Listed below are 15 crystals that contain niobium with their volume per atom and density. The values were calculated in MACE at the MACE-MPA-0 level. The mean atomic mass was taken from the formula and was not calculated.

| crystal | mean atomic mass (u) | volume per atom (Å³) | density (g/cm³) |
|---|---|---|---|
| Li4NbO4 (I4/m) | 20.52 | 11.0 | 3.11 |
| TaNb2C3 (I4/mmm) | 67.13 | 11.4 | 9.81 |
| Nb2Cr2CN (P2_1/m) | 52.64 | 11.5 | 7.58 |
| ZrNbCN (P4mm) | 52.54 | 11.9 | 7.31 |
| TaNb3C3 (R3m) | 70.81 | 12.5 | 9.39 |
| K3TaNb2O9 (Cmmm) | 41.87 | 13.3 | 5.24 |
| Nb2C (CdI2 type) | 65.94 | 14.1 | 7.79 |
| GdNbO4 (Cmmm) | 52.36 | 14.1 | 6.18 |
| NbFe (CsCl type) | 74.38 | 14.5 | 8.51 |
| Li16Nb2P8O (R-3) | 20.76 | 16.0 | 2.15 |
| Nb3AlCuMo3 (R3) | 82.14 | 16.1 | 8.49 |
| NbMo3 (Pm-3n) | 95.19 | 17.0 | 9.30 |
| Nb7W (Im-3m) | 104.27 | 17.9 | 9.67 |
| Hf3Nb2Al3 (P6_3/mcm) | 100.28 | 18.8 | 8.87 |
| NbTeO (Cmmm) | 78.83 | 18.9 | 6.92 |

The mean atomic mass tended to follow the volume per atom. Crystals whose volume per atom was larger generally showed a higher mean atomic mass. The tendency did not hold for Li16Nb2P8O and TaNb2C3. Li16Nb2P8O had a volume per atom of 16.0 Å³ and a mean atomic mass of 20.76 u, while TaNb2C3 had 11.4 Å³ and 67.13 u, so the larger volume per atom came with the lower mean atomic mass. Of the crystals in the table, 5 contain carbon. Their volume per atom averaged 12.3 Å³, whereas the others averaged 15.8 Å³.